For this table I ran VASP 6.6.1 with r2SCAN on 19 crystals that contain indium and took their densities of states near the Fermi level from the output. All structures had been relaxed with PBEsol first, and I used them as they were. The mean atomic mass is not something I calculated. It follows directly from the formula.

\begin{tabular}{lrrr}
\hline
crystal & structure & DOS within 0.2 eV of the Fermi level (states/eV per atom) & mean atomic mass (u) \\
\hline
InAuSn2 & P4/mmm & 0.361 & 137 \\
InAu2Pd3Sn2 & Pmm2 & 0.322 & 133 \\
TaInAs & C2 & 0.428 & 124 \\
InNiAuSn & P3m1 & 0.473 & 122 \\
InSb & Immm & 0.367 & 118 \\
GaIn2FeTe6 & P-6m2 & 0.440 & 112 \\
Zr2InNiAu & Cmmm & 0.533 & 111 \\
ScInTe2Se & P2/m & 0.438 & 99 \\
InHgS2 & P6\_3/mmc & 0.257 & 95 \\
In3Ni2 & P-3m1 & 0.307 & 92 \\
InNi2Sb & P2\_1 & 0.462 & 88 \\
V2In3As3 & R32 & 0.399 & 84 \\
In4AsP3 & R-3m & 0.457 & 78 \\
GaIn3As2N2 & Pmm2 & 0.176 & 74 \\
CaLiIn2 & F-43m & 0.507 & 69 \\
In2PN & P3m1 & 0.100 & 69 \\
Mn3InC & Pm-3m & 0.511 & 58 \\
Al2In2AsN5 & R3m & 0.071 & 43 \\
InB3As2N2 & P3m1 & 0.052 & 41 \\
\hline
\end{tabular}

Density of states near the Fermi level and mean atomic mass don't seem to be connected here in any obvious way. I averaged the density of states near the Fermi level separately: 0.100 states/eV per atom for the 4 crystals that contain nitrogen, and 0.417 states/eV per atom for the rest. I get the highest density of states near the Fermi level for Zr2InNiAu (0.533 states/eV per atom) and the lowest density of states near the Fermi level for InB3As2N2 (0.052 states/eV per atom). These results don't show which of the crystals can be made. Some of them exist only on paper.